### Table of ionisation energy, surface energy and minimum direct gap for films that contain lithium

For 6 films that contain lithium, the table gives the ionisation energy, surface energy and minimum direct gap, all calculated in the unnamed plane-wave code at the PBEsol level.

| crystal | crystal structure | film | ionisation energy (eV) | surface energy (J/m²) | minimum direct gap (eV) |
|---|---|---|---|---|---|
| LiAgCl2(10-10) | R-3m | 6.4 Å | 5.92 | 0.3 | 1.29 |
| Li3PS4(100) | I-42m | 8.3 Å | 5.75 | 0.5 | 2.04 |
| Li2O(010) | Pnma | 7.7 Å | 3.93 | 0.9 | 2.70 |
| Li3Al2GaO6(010) | C2/m | 12.8 Å | 6.02 | 2.1 | 3.49 |
| Li2HIO(001) | Pnma | 6.5 Å | 6.01 | 0.2 | 4.02 |
| Li2BrCl(11-20) | P3m1 | 4.0 Å | 7.47 | 0.2 | 5.64 |

At 5.64 eV, the minimum direct gap of Li2BrCl(11-20) is the largest minimum direct gap here. The smallest minimum direct gap is that of LiAgCl2(10-10), at 1.29 eV. On the whole, a higher ionisation energy goes along with a larger minimum direct gap in this table. Not every pair fits. The ionisation energy of LiAgCl2(10-10) is higher than that of Li2O(010) (5.92 eV against 3.93 eV), and still the minimum direct gap of LiAgCl2(10-10) is smaller (1.29 eV against 2.70 eV). The ionisation energy hardly tells LiAgCl2(10-10) and Li2HIO(001) apart (5.92 eV against 6.01 eV). The minimum direct gap does, with 1.29 eV against 4.02 eV.